## Volume per atom and band gap across crystals of space group P-3m1 that contain sulfur

Below are volume per atom and band gap of 13 crystals of space group P-3m1 that contain sulfur. The values come from optB88-vdW calculations run in CP2K.

```
crystal   volume per atom (Å³)  band gap (eV)
SbS                      26.53            0.0
Sn3Se2S4                 24.84            0.5
ZrSeS                    24.23            0.6
Hf3Se2S4                 23.32            0.3
NbSnS4                   21.63            0.0
TiSnS4                   21.59            0.3
Ge3Se2S4                 21.51            0.0
HfTiS4                   20.84            0.3
Mo2Se3S                  20.81            0.6
PtSeS                    20.48            0.0
PtMoS4                   19.07            0.0
WMoS4                    18.27            0.9
Ta4MoS8                  18.21            0.0
```

Volume per atom is largest for SbS, at 26.53 Å³, and smallest for Ta4MoS8, at 18.21 Å³. No clear link between band gap and volume per atom appears in these data. For the 4 crystals that contain molybdenum, the mean volume per atom comes to 19.09 Å³. The other crystals give 22.77 Å³.